## Data on crystals of space group R-3c: effective hole mass, formation energy, mean nearest-neighbour distance and band gap

Calculations with PBE in VASP gave the effective hole mass, formation energy, mean nearest-neighbour distance and band gap listed here for 9 crystals of space group R-3c. PBE usually underestimates band gaps compared with measurement.

```
crystal   hole mass (mₑ)  formation energy (eV/atom)  mean nearest-neighbour distance (Å)  band gap (eV)
LaLuO3               0.9                      -3.544                                 2.22          4.401
LiTaO3               1.8                      -2.716                                 1.99          3.205
AlGaO3               0.8                      -2.326                                 1.86          2.850
BaMgC2O6             4.4                      -2.198                                 1.53          4.499
AlBiO3               1.0                      -2.061                                 2.02          2.502
Rb4PbCl6             3.3                      -1.777                                 3.09          4.362
Li3AuO2              1.9                      -1.311                                 1.96          3.150
ScInSe3              0.3                      -0.991                                 2.60          0.524
AlInS3               0.3                      -0.661                                 2.44          1.056
```

A higher formation energy is, as a rule, accompanied by a smaller band gap. The tendency does not hold for Rb4PbCl6 and AlGaO3. Although the formation energy of Rb4PbCl6, -1.777 eV/atom, is higher than that of AlGaO3, -2.326 eV/atom, its band gap of 4.362 eV is larger than the 2.850 eV of AlGaO3. Averaged over the 6 crystals that contain oxygen, the formation energy is -2.359 eV/atom. For the rest it is -1.143 eV/atom. AlInS3 has the highest formation energy, -0.661 eV/atom, while LaLuO3 has the lowest, -3.544 eV/atom.